### Exercise: maximum gap near the Fermi level and defect formation energy for a set of point defects in crystals that contain germanium

Here 12 point defects in crystals that contain germanium are set out with their maximum gap near the Fermi level and defect formation energy. None of these figures is measured: each was computed with PBE in Quantum ESPRESSO.

| crystal | crystal structure | defect | max. gap near the Fermi level (eV) | defect formation energy (eV) |
|---|---|---|---|---|
| ZrHfGe2O8 | I-4 | H interstitial, cell of 25 atoms | 3.35 | 2.5 |
| KAgGeF6 | F-43m | K vacancy, cell of 35 atoms | 2.86 | 5.0 |
| Si2GeN4 | I-42d | Li interstitial, cell of 29 atoms | 2.79 | 3.3 |
| LiNbGeO5 | Pnma | Li-on-Nb antisite, cell of 32 atoms | 2.56 | 11.8 |
| Zr2SiGeO8 | I-4 | O vacancy (next to 1 Si), cell of 23 atoms | 1.96 | 5.6 |
| Si3Ge3N8 | Cc | N vacancy (site 4 of 8), cell of 27 atoms | 1.37 | 4.1 |
| Ge3N4 | Fd-3m | Ge vacancy (4-fold site), cell of 27 atoms | 1.10 | 7.5 |
| GeSe2 | I-42d | Se vacancy, cell of 23 atoms | 1.04 | 0.9 |
| In6PtGe2O9 | Fm-3m | Ge-on-In antisite, cell of 36 atoms | 1.03 | 1.3 |
| SiGe5N8 | I-4 | Ge vacancy (site 1 of 2), cell of 27 atoms | 1.02 | 7.8 |
| GeAsSe | – | Se-on-Ge antisite (site 1 of 2), sheet, cell of 24 atoms | 0.82 | 1.9 |
| Si2Ge3SnN8 | Pm | N-on-Ge antisite (site 2 of 3), cell of 28 atoms | 0.28 | 7.6 |

Knowing the maximum gap near the Fermi level of a crystal in this table tells us little about its defect formation energy. The defect formation energy is highest for the Li-on-Nb antisite in LiNbGeO5 (11.8 eV) and lowest for the Se vacancy in GeSe2 (0.9 eV).

The defects are neutral, and their energies are for atoms exchanged with the pure elements.